Here we have 11 crystals that contain antimony, and for each one the table lists the minimum direct gap and effective hole mass, which we calculated with GLLB-SC in GPAW. The structures weren't relaxed again. They had been relaxed with r2SCAN+D3(BJ) before.

```
crystal,structure,minimum direct gap (eV),hole mass (mₑ)
Sb2O3,Fd-3m,5.227,1.73
SbI3,R-3,3.202,3.33
SbI3,P6_3,2.988,2.96
BiSbS2I2,Pmn2_1,2.900,0.71
Sb4Se3S3,Pmn2_1,1.927,0.94
Sb4Te2Se3S,Cm,0.830,0.70
Bi3SbTe6,Pm,0.798,0.18
Bi3SbTe5S,Cm,0.703,0.16
BiSb3Te6,Pm,0.650,0.19
BiSbTe3,C2/m,0.594,0.14
BiSb3Se6,Cm,0.451,0.27
```

A crystal with a larger minimum direct gap here usually also has a larger effective hole mass, though it isn't a strict rule. Not every crystal fits, though. Bi3SbTe5S has a minimum direct gap of 0.703 eV against 0.451 eV for BiSb3Se6, but its effective hole mass, at 0.16 mₑ, is smaller than the 0.27 mₑ of BiSb3Se6. Averaged over the 5 crystals that contain tellurium, the minimum direct gap is 0.715 eV, while the others come to 2.783 eV.